Using GPAW 26.7.0 with PBEsol, defect formation energy, outward shift of the neighbours and maximum shift of a host atom were computed for 7 silicon vacancies, and these values make up the table below.

| crystal | crystal structure | defect | defect formation energy (eV) | mean outward shift of neighbours (Å) | max. shift of a host atom (Å) |
|---|---|---|---|---|---|
| Si3Ge3N8 | R3 | Si vacancy, cell of 27 atoms | 10.273 | 0.1 | 0.3 |
| Si3N4 | P31c | Si vacancy (site 1 of 2), cell of 27 atoms | 9.773 | 0.5 | 1.1 |
| SiPbC2 | P3m1 | Si vacancy (site 2 of 3), cell of 35 atoms | 6.253 | 0.4 | 0.6 |
| TaSi3C4 | P3m1 | Si vacancy (site 2 of 3), cell of 31 atoms | 5.324 | 0.2 | 0.2 |
| ZrBeSi | Cmcm | Si vacancy, +0.75% biaxial strain in the (10-10) plane, cell of 23 atoms | 3.787 | -0.1 | 0.2 |
| SiGe | Pmma | Si vacancy, −1.2% biaxial strain in the (100) plane, cell of 31 atoms | 2.901 | -0.4 | 0.5 |
| SiGe5 | P-3m1 | Si vacancy, cell of 35 atoms | 2.464 | -0.4 | 0.6 |

At the top of the range stands the Si vacancy in Si3Ge3N8, with a defect formation energy of 10.273 eV. At the bottom stands the Si vacancy in SiGe5, with 2.464 eV. As a rule, though not without exceptions, a higher defect formation energy goes together with a larger outward shift of the neighbours in this table. Compare the Si vacancy in Si3Ge3N8 with the Si vacancy in SiPbC2. With 10.273 eV against 6.253 eV, the Si vacancy in Si3Ge3N8 has the higher defect formation energy, and still its outward shift of the neighbours is smaller: 0.1 Å against 0.4 Å.

Here the defects carry no charge, and the energies assume atoms are exchanged with the pure elements.